For 10 crystals that contain calcium we calculated the mean nearest-neighbour distance and density with PET-OMat-S, using UPET. The results are collected in the table below. It should be borne in mind that the mean atomic mass is determined by the formula and not by the calculations.

```
crystal	structure	mean atomic mass (u)	mean nearest-neighbour distance (Å)	density (g/cm³)
Ca2AsBr	P3m1	58.75	2.92	3.0
Ca5ZnO6	P-6m2	30.15	2.24	3.1
CaLiAlSb2	Pmmm	63.50	2.90	3.1
Ca3LaSi8	P-4m2	40.32	2.57	3.2
CaCu2S2	I4/mmm	46.26	2.53	4.6
CaZnIN	R3m	61.59	2.53	5.2
Ca3Ag3AsP2	P3	64.52	2.79	5.2
CaCo2O4	Pnma	31.71	1.99	5.5
CaLaTlMoO6	F-43m	57.53	2.16	6.6
CaMn2Pb2	I4/mmm	112.87	2.91	7.4
```

Broadly speaking, the mean nearest-neighbour distance follows the mean atomic mass: where one is higher, the other is usually larger. This tendency is not without exceptions. Ca3Ag3AsP2 has a higher mean atomic mass than Ca2AsBr (64.52 u against 58.75 u), yet its mean nearest-neighbour distance is smaller (2.79 Å against 2.92 Å). Ca2AsBr shows the largest mean nearest-neighbour distance (2.92 Å) and CaCo2O4 the smallest (1.99 Å).

Whether all of these crystals can be prepared is not something the present calculations can decide, and several exist only on paper.